**Crystals that contain oxygen, with calculated mean nearest-neighbour distance, density and band gap**

For 10 crystals that contain oxygen, the mean nearest-neighbour distance, density and band gap were calculated with PBEsol, using VASP 6.6.1. The results are given in the following table. The column for mean atomic mass is obtained from the formula of each crystal and not from the calculations.

| crystal | structure | mean atomic mass (u) | mean nearest-neighbour distance (Å) | density (g/cm³) | band gap (eV) |
|---|---|---|---|---|---|
| GdFePO | P4/nmm | 65 | 2.212 | 7.521 | 0.000 |
| CdCu2SnO4 | I4mm | 53 | 2.046 | 7.109 | 0.000 |
| Cd2SnO4 | Imma | 58 | 2.120 | 6.875 | 0.231 |
| AgSbO3 | R-3 | 56 | 2.076 | 6.757 | 0.000 |
| AgNbO3 | P4mm | 50 | 2.064 | 6.673 | 1.410 |
| Pd2SiO4 | spinel | 44 | 1.821 | 6.662 | 0.000 |
| Sr2VMnO6 | P4/mmm | 38 | 2.043 | 5.685 | 0.000 |
| CaTiAl2O6 | P4/mmm | 24 | 1.948 | 4.145 | 0.378 |
| Mg4ZrTiO8 | C2/m | 26 | 1.988 | 3.844 | 2.986 |
| SnCO4 | R-3m | 32 | 1.506 | 2.989 | 1.665 |

A larger band gap mostly goes together with a lower density in this table. Cd2SnO4 and Pd2SiO4 do not follow the tendency. The band gap is 0.231 eV for Cd2SnO4 and 0.000 eV for Pd2SiO4, so larger for Cd2SnO4, while the density of Cd2SnO4 (6.875 g/cm³) is higher than that of Pd2SiO4 (6.662 g/cm³).